Calculated minimum direct gaps of crystals that contain aluminium

This section turns to 10 crystals that contain aluminium, whose minimum direct gaps were computed with HSE06 as implemented in VASP 6.6.1 and are listed in the table that follows. The crystal structures used in these calculations had previously been relaxed with r2SCAN. The mean atomic mass listed in the table is not a result of the calculations but follows directly from the chemical formula.

| crystal | minimum direct gap (eV) | mean atomic mass (u) |
|---|---|---|
| La2ScAlSe6 (P4/mmm) | 1.4 | 82 |
| Al3Sb2P (Imm2) | 1.5 | 59 |
| Al5SbAs4 (Imm2) | 1.6 | 56 |
| AlGa3P4 (P3m1) | 2.3 | 45 |
| SrHfAl2O6 (R32) | 5.3 | 42 |
| NbAlO4 (I-4m2) | 3.2 | 31 |
| Sc3Zn2AlO8 (R-3m) | 5.0 | 30 |
| Sc3Al2GaN6 (Cm) | 3.9 | 29 |
| CaTiAl2O6 (R32) | 3.5 | 24 |
| ScAl2N3 (Immm) | 3.5 | 23 |

Of all the crystals listed, SrHfAl2O6 shows the largest minimum direct gap (5.3 eV), while the smallest minimum direct gap belongs to La2ScAlSe6 (1.4 eV). On the whole, crystals with a higher mean atomic mass tend to have a smaller minimum direct gap, although the tendency is not without exceptions. SrHfAl2O6 runs against this tendency: its mean atomic mass of 42 u is higher than that of CaTiAl2O6 (24 u), yet its minimum direct gap, 5.3 eV, is larger than the 3.5 eV found for CaTiAl2O6. The 4 crystals that contain oxygen have a mean minimum direct gap of 4.2 eV, while the remaining ones have a mean of 2.4 eV.